### Crystals that contain nitrogen: band gaps

Below are the calculated band gaps of 11 crystals that contain nitrogen. The calculations used HSE06@PBE as implemented in GPAW. Before these calculations, all structures were relaxed with PBEsol. The mean atomic mass in the table comes from the formula of each crystal rather than from the calculations.

```
crystal    structure  band gap (eV)  mean atomic mass (u)
Al2GaP2N        P3m1           0.84                 33.27
Ga3In5N8        Cmm2           1.07                 55.96
AlGaIn4N6       P3m1           1.17                 53.34
ZrSi2N4         Imma           1.61                 29.06
YGaInN3         Imm2           1.63                 52.58
Y2InN3          C2/m           2.81                 55.78
Ga3AlN4         Pmm2           3.58                 36.52
Na2NbNO6         R32           3.69                 24.89
AlB2N3          P3m1           4.36                 15.10
AlB2N3         I-4m2           4.58                 15.10
Si3N4          I-43d           5.55                 20.04
```

In most pairs of crystals, the one with the larger band gap has the lower mean atomic mass. A departure from this pattern is seen for Y2InN3 and Al2GaP2N. Their band gaps are 2.81 eV and 0.84 eV, so Y2InN3 has the larger band gap, but the mean atomic masses are 55.78 u and 33.27 u, so the mean atomic mass of Y2InN3 is higher.